# Bulk modulus, Poisson's ratio and mean nearest-neighbour distance calculated for crystals that contain gallium

Below are the calculated bulk modulus, Poisson's ratio and mean nearest-neighbour distance of 8 crystals that contain gallium. All values come from PET-OMat-S calculations in UPET 0.3.1.

| crystal | structure | bulk modulus (GPa) | Poisson's ratio | mean nearest-neighbour distance (Å) |
|---|---|---|---|---|
| LaGa2Co | Cmcm | 77.66 | 0.3848 | 2.623 |
| AlGa3In4As8 | I-4m2 | 52.98 | 0.2642 | 2.551 |
| Ga3InHg2Se8 | C2 | 29.37 | 0.2575 | 2.505 |
| AlGaAsP | I2_12_12_1 | 70.41 | 0.2447 | 2.417 |
| Ga5InP6 | Pmm2 | 72.04 | 0.2455 | 2.397 |
| Sc3Al4GaN8 | R-3m | 223.26 | 0.2336 | 2.101 |
| GaB4P5 | Cm | 128.30 | 0.1705 | 2.010 |
| Al2GaIn3N6 | P31m | 143.64 | 0.2700 | 1.976 |

The largest mean nearest-neighbour distance belongs to LaGa2Co (2.623 Å). The smallest belongs to Al2GaIn3N6 (1.976 Å). Crystals with a larger mean nearest-neighbour distance mostly have a lower bulk modulus. LaGa2Co does not follow this tendency: its mean nearest-neighbour distance is larger than that of Ga3InHg2Se8 (2.623 Å compared with 2.505 Å), yet its bulk modulus is higher (77.66 GPa compared with 29.37 GPa).